**Electron affinity and minimum direct gap of films that contain oxygen**

Calculations with PBE+D3, performed in VASP 6.6.1, provide the electron affinity and minimum direct gap of the 7 films that contain oxygen gathered in the following table. Structural relaxation had been carried out beforehand with PBEsol, and these structures were used without change.

| crystal | crystal structure | film | electron affinity (eV) | minimum direct gap (eV) |
|---|---|---|---|---|
| GeSnO4(100) | Cmmm | 12.9 Å | 7.13 | 0.85 |
| CaSb2O6(11-20) | P-31m | 10.5 Å | 5.32 | 1.85 |
| GaInO3(0001) | R-3 | 18.8 Å | 4.41 | 1.75 |
| Al2O3(001) | C2/m | 21.9 Å | 3.72 | 2.85 |
| SiO2(010) | Cc | 4.4 Å | 2.90 | 5.41 |
| TeO2(001) | P4_32_12 | 7.4 Å | 2.71 | 3.47 |
| Ba2PbO4(001) | I4/mmm | 6.6 Å | 2.14 | 1.89 |

Crystals with a larger minimum direct gap tend to have a smaller electron affinity. An example of an exception is provided by SiO2(010) and Ba2PbO4(001). The minimum direct gap is larger for SiO2(010) (5.41 eV) than for Ba2PbO4(001) (1.89 eV), but the electron affinity is larger for SiO2(010), at 2.90 eV against 2.14 eV. The largest electron affinity in the table belongs to GeSnO4(100) (7.13 eV), and the smallest to Ba2PbO4(001) (2.14 eV).